**Outward shift of the neighbours, defect formation energy and maximum shift of a host atom across point defects in crystals that contain zinc**

We calculate the outward shift of the neighbours, defect formation energy and maximum shift of a host atom of 9 point defects in crystals that contain zinc with SevenNet-0, running SevenNet, and collect the results in this table.

```
crystal     crystal structure                                                defect  mean outward shift of neighbours (Å)  defect formation energy (eV)  max. shift of a host atom (Å)
ZnCdTeSe                   Cm  Se vacancy (next to 3 Cd and 1 Zn), cell of 23 atoms                                -0.164                         2.390                          0.978
ZnHgS2                     Cm             S vacancy (site 4 of 6), cell of 35 atoms                                -0.009                         1.512                          0.763
ZnSiO3                   C2/m                          Si vacancy, cell of 29 atoms                                 0.209                        11.713                          0.553
Ba3Nb2ZnO9              P-3m1                          Nb vacancy, cell of 29 atoms                                 0.256                        14.675                          0.370
ZnGa2O4                spinel                          Ga vacancy, cell of 27 atoms                                 0.184                         8.818                          0.210
Mg5ZnO6                 P-6m2             O vacancy (site 2 of 4), cell of 35 atoms                                 0.014                         6.379                          0.107
Mg2ZnO3                 P-3m1                          Zn vacancy, cell of 23 atoms                                 0.084                         4.916                          0.092
MgZnO2                   R-3m                   Mg-on-Zn antisite, cell of 28 atoms                                -0.030                        -2.844                          0.031
MgZn3O4                 Pm-3m                   Zn-on-Mg antisite, cell of 32 atoms                                 0.025                         2.894                          0.025
```

The outward shift of the neighbours ranges from -0.164 Å for the Se vacancy in ZnCdTeSe to 0.256 Å for the Nb vacancy in Ba3Nb2ZnO9. As a rule, though not without exceptions, the defect formation energy is higher where the outward shift of the neighbours is larger. Compare the S vacancy in ZnHgS2 with the Se vacancy in ZnCdTeSe: the S vacancy in ZnHgS2 has a larger outward shift of the neighbours (-0.009 Å against -0.164 Å), and still its defect formation energy is lower (1.512 eV against 2.390 eV).

The defects are neutral, and their energies refer to atoms exchanged with the pure elements.